### A comparison of density and volume per atom across crystals of space group P3m1

This table summarizes calculated values of density and volume per atom for 13 crystals of space group P3m1. Each value comes from r2SCAN, as implemented in GPAW.

| crystal | density (g/cm³) | volume per atom (Å³) |
|---|---|---|
| Co7Ir3 | 13.50 | 12.2 |
| ZrNbWC3 | 9.80 | 11.4 |
| Ge11Pb5 | 6.77 | 28.1 |
| CdHgTeSe | 6.71 | 32.2 |
| BaGa4Sn | 6.08 | 24.3 |
| Ti3TaAl2C2 | 5.99 | 13.9 |
| InCuTe2 | 5.96 | 30.2 |
| Cd4Te2SeS | 5.49 | 30.8 |
| SrGaSnH | 5.20 | 22.1 |
| Zn5SnTeSe5 | 5.20 | 25.8 |
| MgSnAs2 | 4.38 | 27.7 |
| Zn5CdS6 | 4.30 | 20.3 |
| KMgBiH6 | 3.21 | 16.0 |

The density ranges from 3.21 g/cm³ for KMgBiH6 to 13.50 g/cm³ for Co7Ir3. Within this table, the density and the volume per atom show no clear relation to each other. The density of a crystal is the mean atomic mass divided by the volume per atom. With the mass in u and the volume in Å³, multiplying by 1.6605 gives the density in g/cm³. A similar density does not guarantee a similar volume per atom. For Ti3TaAl2C2 and InCuTe2, the densities are 5.99 g/cm³ and 5.96 g/cm³, while the volumes per atom are 13.9 Å³ and 30.2 Å³.